For 10 films with (101) faces I computed the surface energy and mean nearest-neighbour distance with SevenNet-l3i5. The calculations were carried out in SevenNet, and the table summarizes the results.

```json
[
  {"crystal": "LaRu2Si2(101)", "crystal structure": "I4/mmm", "film": "3.9 Å", "surface energy (J/m²)": 1.994, "mean nearest-neighbour distance (Å)": 2.46},
  {"crystal": "NaBi(101)", "crystal structure": "P4/mmm", "film": "16.9 Å", "surface energy (J/m²)": 0.215, "mean nearest-neighbour distance (Å)": 3.29},
  {"crystal": "W2B(101)", "crystal structure": "I4/mcm", "film": "5.4 Å", "surface energy (J/m²)": 3.756, "mean nearest-neighbour distance (Å)": 2.29},
  {"crystal": "Co2B(101)", "crystal structure": "I4/mcm", "film": "6.4 Å", "surface energy (J/m²)": 2.595, "mean nearest-neighbour distance (Å)": 2.07},
  {"crystal": "Nd2SbO2(101)", "crystal structure": "I4/mmm", "film": "3.8 Å", "surface energy (J/m²)": 0.688, "mean nearest-neighbour distance (Å)": 2.43},
  {"crystal": "Sc2Co(101)", "crystal structure": "I4/mcm", "film": "6.3 Å", "surface energy (J/m²)": 0.838, "mean nearest-neighbour distance (Å)": 2.48},
  {"crystal": "RhPb2(101)", "crystal structure": "I4/mcm", "film": "11.2 Å", "surface energy (J/m²)": 0.479, "mean nearest-neighbour distance (Å)": 2.80},
  {"crystal": "Al2Cu(101)", "crystal structure": "I4/mcm", "film": "11.3 Å", "surface energy (J/m²)": 1.055, "mean nearest-neighbour distance (Å)": 2.51},
  {"crystal": "PtS(101)", "crystal structure": "P4_2/mmc", "film": "12.1 Å", "surface energy (J/m²)": 0.646, "mean nearest-neighbour distance (Å)": 2.31},
  {"crystal": "HfO2(101)", "crystal structure": "P4_2/nmc", "film": "8.8 Å", "surface energy (J/m²)": 1.060, "mean nearest-neighbour distance (Å)": 2.05}
]
```

I find the highest surface energy for W2B(101) (3.756 J/m²) and the lowest surface energy for NaBi(101) (0.215 J/m²). On the whole, the mean nearest-neighbour distance falls as the surface energy rises: where the surface energy is higher, the mean nearest-neighbour distance is mostly smaller. An exception is Al2Cu(101): its surface energy of 1.055 J/m² is higher than that of PtS(101) (0.646 J/m²), but its mean nearest-neighbour distance is larger, 2.51 Å compared with 2.31 Å.